For 7 crystals of space group I-4m2 that contain selenium, the table gives volume per atom, band gap and density. The values come from vdW-DF-C09 calculations that I run in SIESTA 5.4.2. Unlike the other columns, the mean atomic mass follows directly from the formula.

```
crystal     volume per atom (Å³)  mean atomic mass (u)  band gap (eV)  density (g/cm³)
GeBiSbSe4                   27.2                102.75          0.000            6.269
Cd3TeSe2                    30.5                103.80          0.480            5.660
Zn3Te2Se                    26.1                 88.39          1.194            5.625
Zn3TeSe2                    25.0                 80.28          1.027            5.328
Al2CuAsSe2                  22.5                 58.40          0.760            4.317
Al2CuPSe2                   21.6                 51.07          1.028            3.923
Mg3TeSe2                    29.0                 59.74          2.123            3.422
```

- On the whole, the band gap falls as the density rises: where the density is higher, the band gap tends to be smaller.
- Zn3Te2Se and Al2CuAsSe2 go against this: Zn3Te2Se has the higher density (5.625 g/cm³ against 4.317 g/cm³), yet its band gap is larger, 1.194 eV against 0.760 eV.
- Averaged over the crystals that contain tellurium, 4 in all, the band gap is 1.206 eV. For the rest it is 0.596 eV.